## Crystals that contain rubidium: volume per atom, band gap and density

Listed below are 9 crystals that contain rubidium with their volume per atom, band gap and density, as calculated with r2SCAN+rVV10 in VASP.

```
crystal	volume per atom (Å³)	band gap (eV)	density (g/cm³)
RbBi2 (cubic Laves)	36.696	0.000	7.6
RbOs2S6 (Fd-3m)	23.755	0.000	5.1
RbOs2Se6 (Fd-3m)	27.123	0.000	6.4
Rb3AuO (Pm-3m)	32.626	0.194	4.8
Rb2SnBr6 (Fm-3m)	32.993	1.539	4.3
Rb2Te (antifluorite)	51.003	2.207	3.2
RbCdCl3 (cubic perovskite)	27.840	2.529	3.6
Rb2Al2Sb2O7 (P-3m1)	17.733	3.847	4.2
RbI (rock salt)	48.978	4.414	3.6
```

The table showed a tendency for crystals of larger band gap to have a lower density. An exception was Rb2Al2Sb2O7: its band gap of 3.847 eV was larger than the 2.207 eV of Rb2Te, yet its density, 4.2 g/cm³, was higher than that of Rb2Te, 3.2 g/cm³.